Poisson's ratio and Debye temperature in a set of crystals that contain lithium

For 6 crystals that contain lithium, the Poisson's ratio and Debye temperature were calculated with PET-MAD-S 1.6 using UPET 0.3.1. The results are collected in the following table.

```
crystal             Poisson's ratio  elastic Debye temperature (K)
LiSb (P4/mmm)                 0.341                          207.2
LiInW2O6 (Fm-3m)              0.303                          510.4
LiNbO3 (R3c)                  0.257                          553.5
NaLi2Sc3N3Cl3 (Cm)            0.241                          510.5
Li2VSbO6 (R-3)                0.233                          724.1
NaLiSi4N6 (Cm)                0.216                          956.0
```

The Debye temperature ranges from 207.2 K for LiSb to 956.0 K for NaLiSi4N6. In general, the Debye temperature is lower where the Poisson's ratio is higher. A counterexample is provided by LiNbO3 and NaLi2Sc3N3Cl3. The former has the higher Poisson's ratio, 0.257 as opposed to 0.241, but the higher Debye temperature, 553.5 K as opposed to 510.5 K.